### Computed volume per atom and density of crystals of three elements

Using the unnamed code with HSE06, we calculated the volume per atom and density of 11 crystals of three elements, and the results are collected in the table. The mean atomic mass needs no calculation beyond the formula itself.

| crystal | volume per atom (Å³) | mean atomic mass (u) | density (g/cm³) |
|---|---|---|---|
| MgCN2 (R-3m) | 10.911 | 16 | 2.45 |
| AlIn3P4 (P3m1) | 24.329 | 62 | 4.23 |
| VSnO4 (Pmn2_1) | 12.103 | 39 | 5.34 |
| ZrTi2C3 (Immm) | 11.000 | 37 | 5.61 |
| AlCuSn (Ima2) | 17.636 | 70 | 6.57 |
| La2CdCu (P4/mmm) | 27.644 | 113 | 6.81 |
| LuVO4 (I4_1/a) | 11.375 | 48 | 7.05 |
| Al2NiRh (Heusler) | 12.556 | 54 | 7.13 |
| AlCuPd2 (Pmma) | 13.751 | 76 | 9.16 |
| Ta2RuW (Heusler) | 16.163 | 162 | 16.61 |
| VIr4W3 (Imm2) | 14.600 | 171 | 19.50 |

In general, a larger volume per atom goes with a higher mean atomic mass in this table. AlIn3P4 and VIr4W3 run against this tendency: AlIn3P4 has the larger volume per atom of the two (24.329 Å³ against 14.600 Å³), yet its mean atomic mass is lower (62 u against 171 u).